### Calculated longitudinal speed of sound, shear modulus and bulk modulus for crystals of three elements

Using VASP with PBEsol, the longitudinal speed of sound, shear modulus and bulk modulus were calculated for 14 crystals of three elements. The table shows the results.

| crystal | longitudinal speed of sound (km/s) | shear modulus (GPa) | bulk modulus (GPa) |
|---|---|---|---|
| HfRh3B (Pm-3m) | 5.725 | 114.1 | 248 |
| BaSr2Cl6 (P-6) | 4.158 | 17.8 | 42 |
| AlNi2Cu (Pmm2) | 5.978 | 71.2 | 176 |
| Ca3SiS (Imma) | 5.447 | 17.3 | 42 |
| HfGeO4 (P-42_1m) | 6.861 | 115.7 | 223 |
| Ca2LiTl (Heusler) | 3.618 | 21.1 | 29 |
| ZrNbC2 (P4/mmm) | 8.595 | 198.4 | 276 |
| Li3VO4 (I-42m) | 6.592 | 35.8 | 69 |
| SrCaTe2 (P4/mmm) | 3.827 | 23.2 | 38 |
| Ga3InN4 (Cm) | 6.695 | 87.5 | 170 |
| HfAlAu (half-Heusler) | 4.451 | 63.7 | 136 |
| LiCrS2 (C2/m) | 6.094 | 45.2 | 67 |
| Sc4Cu3Ag (Im-3m) | 5.103 | 39.7 | 96 |
| Rb2SeCl6 (Fm-3m) | 2.789 | 7.7 | 14 |

The bulk modulus ranges from 14 GPa for Rb2SeCl6 to 276 GPa for ZrNbC2. On the whole, the bulk modulus is higher where the shear modulus is higher. Compare Ca2LiTl with Ca3SiS. The shear modulus of Ca2LiTl is higher (21.1 GPa against 17.3 GPa), while its bulk modulus is lower (29 GPa against 42 GPa). The 3 crystals that contain hafnium have a mean bulk modulus of 202 GPa. For the others, the mean is 93 GPa.